## Calculated gap between filled and empty levels and defect formation energy for hydrogen vacancies in crystals that contain hydrogen

We ran r2SCAN calculations in GPAW for 11 hydrogen vacancies in crystals that contain hydrogen, and the table gives their gap between filled and empty levels and defect formation energy.

| crystal | crystal structure | defect | gap between filled and empty levels (eV) | defect formation energy (eV) |
|---|---|---|---|---|
| H4NF | P6_3mc | H vacancy (site 1 of 2), cell of 35 atoms | 3.0 | 3.072 |
| KH2N | P2_1/m | H vacancy, cell of 31 atoms | 1.4 | 2.255 |
| NaHO | P2_1/m | H vacancy, cell of 23 atoms | 1.4 | 2.660 |
| SrHBr | P4/nmm | H vacancy, cell of 23 atoms | 1.3 | 1.446 |
| CsCaH3 | cubic perovskite | H vacancy, cell of 39 atoms | 0.8 | 1.350 |
| NaHS | P2_1/m | H vacancy, cell of 35 atoms | 0.6 | 1.531 |
| CaMg3H8 | Immm | H vacancy (next to 1 Ca, 1 H and 2 Mg), cell of 23 atoms | 0.5 | 1.383 |
| Sr2H3I | P-3m1 | H vacancy (12-fold site), cell of 23 atoms | 0.2 | 1.059 |
| KPH2SO3 | Cm | H vacancy, cell of 31 atoms | 0.1 | 2.355 |
| CaGaGeH | P3m1 | H vacancy, cell of 35 atoms | 0.0 | 0.500 |
| KCuH3 | I4/mcm | H vacancy (1-fold site), cell of 29 atoms | 0.0 | 0.320 |

The gap between filled and empty levels and the defect formation energy tend to rise together: a larger gap between filled and empty levels usually comes with a higher defect formation energy. The tendency does not hold for the H vacancy in CsCaH3 and the H vacancy in KPH2SO3. The gap between filled and empty levels of the H vacancy in CsCaH3 is larger, at 0.8 eV against 0.1 eV, but its defect formation energy is lower: 1.350 eV against 2.355 eV. Here the defects carry no charge, and their energies refer to exchange of atoms with the pure elements.